The table below lists the Poisson's ratio, volume per atom and transverse speed of sound of 11 crystals that contain zinc, all calculated with PET-OMat-S in UPET.

| crystal | Poisson's ratio | volume per atom (Å³) | transverse speed of sound (km/s) |
|---|---|---|---|
| YZn4Al8 (I4/mmm) | 0.4056 | 17.1 | 1.9 |
| ZnCd5Se3S3 (P3m1) | 0.3498 | 27.0 | 1.8 |
| Mg3ZnCd2Te6 (Cm) | 0.3300 | 34.2 | 1.7 |
| MgZn2Cd2S5 (R3m) | 0.3282 | 23.1 | 2.4 |
| Zn4Ni3Cu (I4/mmm) | 0.3250 | 12.2 | 2.6 |
| ZnHgSe2 (P6_3mc) | 0.3221 | 27.1 | 1.7 |
| Zn2CdHgTe2Se2 (Pm) | 0.3127 | 29.9 | 1.7 |
| Zn2In2Se3S (P4/mmm) | 0.3014 | 21.9 | 2.2 |
| Zn5HgTe4Se2 (P3m1) | 0.3006 | 28.7 | 1.9 |
| ZnSnSeS (P4/mmm) | 0.2782 | 22.2 | 2.3 |
| K3Zn2HgSb3 (R32) | 0.2439 | 34.1 | 1.8 |

On average, the transverse speed of sound is 1.8 km/s for the 4 crystals that contain mercury and 2.1 km/s for the remaining ones. There is a general tendency in the table for a higher transverse speed of sound to go along with a smaller volume per atom. One exception is MgZn2Cd2S5. Its transverse speed of sound of 2.4 km/s is higher than the 1.9 km/s of YZn4Al8, but its volume per atom, at 23.1 Å³, is larger than that of YZn4Al8, at 17.1 Å³.

A calculation of this sort does not reveal whether all of these crystals can be synthesised. Several may exist only on paper.